### Computed estimated Vickers hardness, elastic constant C13, minimum direct gap and longitudinal speed of sound for crystals of space group P3m1

This table collects calculated estimated Vickers hardness, elastic constant C13, minimum direct gap and longitudinal speed of sound for 9 crystals of space group P3m1, obtained with LDA in CP2K 2026.2.

```
crystal    estimated Vickers hardness (GPa)  C13 (GPa)  minimum direct gap (eV)  longitudinal speed of sound (km/s)
AlGaInAs3                              5.66      36.20                     0.16                                 4.8
Al2GaSb2P                              5.61      32.66                     0.18                                 5.1
AlIn2As3                               4.84      35.71                     0.18                                 4.5
Ga2AsP                                 7.57      34.07                     0.81                                 5.5
AlGaInP3                               6.75      43.68                     1.02                                 6.0
Al2InAsP2                              6.08      41.80                     1.09                                 5.9
Al2GaAs2P                              6.94      39.11                     1.39                                 6.0
B3SbAsP                               18.46      39.98                     1.71                                 7.6
GeC                                   25.63      51.74                     3.49                                 8.3
```

The values of elastic constant C13 span from 51.74 GPa for GeC down to 32.66 GPa for Al2GaSb2P. As a tendency, the longitudinal speed of sound increases with the elastic constant C13. AlGaInAs3 has a higher elastic constant C13 than Ga2AsP, 36.20 GPa against 34.07 GPa. Its longitudinal speed of sound is nevertheless lower, 4.8 km/s against 5.5 km/s. The 5 crystals that contain gallium have a mean elastic constant C13 of 37.14 GPa. The others have a mean elastic constant C13 of 42.31 GPa.